**Crystals of space group P2_1/m that contain silicon, calculated formation energy, mean nearest-neighbour distance and density**

For 10 crystals of space group P2_1/m that contain silicon, the formation energy, mean nearest-neighbour distance and density were calculated with MACE-MPA-0 in MACE. The values are given below. The mean atomic mass is not a calculated result. It follows from the formula.

| crystal | formation energy (eV/atom) | mean nearest-neighbour distance (Å) | mean atomic mass (u) | density (g/cm³) |
|---|---|---|---|---|
| Ti2CoPtSi2 | −0.94 | 2.41 | 67.7 | 7.961 |
| Ti2CoNiSi2 | −0.85 | 2.40 | 44.9 | 5.655 |
| ZrTiSi2 | −0.82 | 2.53 | 48.8 | 4.965 |
| Nb2NiPtSi2 | −0.78 | 2.44 | 82.6 | 9.492 |
| HfTiSi2 | −0.77 | 2.52 | 70.6 | 7.324 |
| Pt2SiGe | −0.60 | 2.46 | 122.7 | 12.777 |
| CoNi3Si4 | −0.53 | 2.28 | 43.4 | 6.035 |
| Pd2SiGe | −0.50 | 2.48 | 78.4 | 8.378 |
| Al4CoNi3Si4 | −0.45 | 2.34 | 37.9 | 4.469 |
| Ni2SiGe | −0.41 | 2.31 | 54.5 | 7.022 |

The density of Pt2SiGe, 12.777 g/cm³, is the highest density in the table. At the other end stands Al4CoNi3Si4 with 4.469 g/cm³. Crystals with a higher density mostly have a higher mean atomic mass as well. An exception is CoNi3Si4: its density is higher than that of ZrTiSi2 (6.035 g/cm³ against 4.965 g/cm³), yet its mean atomic mass is lower (43.4 u against 48.8 u). ZrTiSi2 has the heavier atoms but is the less dense of the two, because its atoms take up more room: a volume per atom of 16.3 Å³ against 11.9 Å³ for CoNi3Si4. Density is the mean atomic mass divided by the volume per atom, so this accounts for the difference. Ni2SiGe 7.022 g/cm³, Pd2SiGe 8.378 g/cm³, Pt2SiGe 12.777 g/cm³: one element moves down its group of the periodic table, and the density increases each time. Split by whether they contain platinum, the crystals give mean densities of 10.077 g/cm³ (3 crystals) and 6.264 g/cm³ (the rest).